### Outward shift of the neighbours, gap between filled and empty levels and maximum shift of a host atom for a set of point defects in crystals that contain selenium

The table lists the outward shift of the neighbours, gap between filled and empty levels and maximum shift of a host atom of 9 point defects in crystals that contain selenium, all calculated with rev-vdW-DF2 in VASP.

| crystal | crystal structure | defect | mean outward shift of neighbours (Å) | gap between filled and empty levels (eV) | max. shift of a host atom (Å) |
|---|---|---|---|---|---|
| WMoSe4 | C2/m | Mo-on-W antisite, cell of 24 atoms | 0.0 | 0.854 | 0.0 |
| PdPtSe2S2 | P-1 | Pd-on-Pt antisite (site 2 of 2), cell of 24 atoms | 0.0 | 0.214 | 0.0 |
| In2TeSe | Pmn2_1 | Se-on-Te antisite (site 1 of 2), cell of 32 atoms | -0.1 | 0.042 | 0.1 |
| W2Te3Se | P3m1 | Se vacancy, cell of 23 atoms | -0.1 | 0.408 | 0.1 |
| W2Te2SeS | P3m1 | W-on-Te antisite (site 2 of 2), cell of 24 atoms | -0.2 | 0.000 | 0.2 |
| W2TeSe3 | P-3m1 | Te vacancy, cell of 35 atoms | -0.1 | 0.568 | 0.2 |
| W3MoSe8 | P-6m2 | Se-on-W antisite (site 2 of 2), cell of 36 atoms | 0.1 | 0.000 | 0.2 |
| Mo4Te3Se2S3 | Cm | Mo vacancy (next to 1 S, 2 Se and 3 Te), cell of 23 atoms | 0.0 | 0.000 | 0.6 |
| Sb4Se3S3 | P2_1/m | Sb vacancy (next to 5 S and 1 Se), cell of 39 atoms | 0.1 | 0.000 | 0.7 |

A mean gap between filled and empty levels of 0.053 eV was found for the 4 crystals that contain sulfur, compared with 0.374 eV for the remaining ones. Where the maximum shift of a host atom was larger, the gap between filled and empty levels was usually smaller. One counterexample was the Te vacancy in W2TeSe3, whose maximum shift of a host atom of 0.2 Å was larger than that of the Se-on-Te antisite in In2TeSe, at 0.1 Å. Its gap between filled and empty levels, 0.568 eV, was nevertheless larger than the 0.042 eV found for the Se-on-Te antisite in In2TeSe.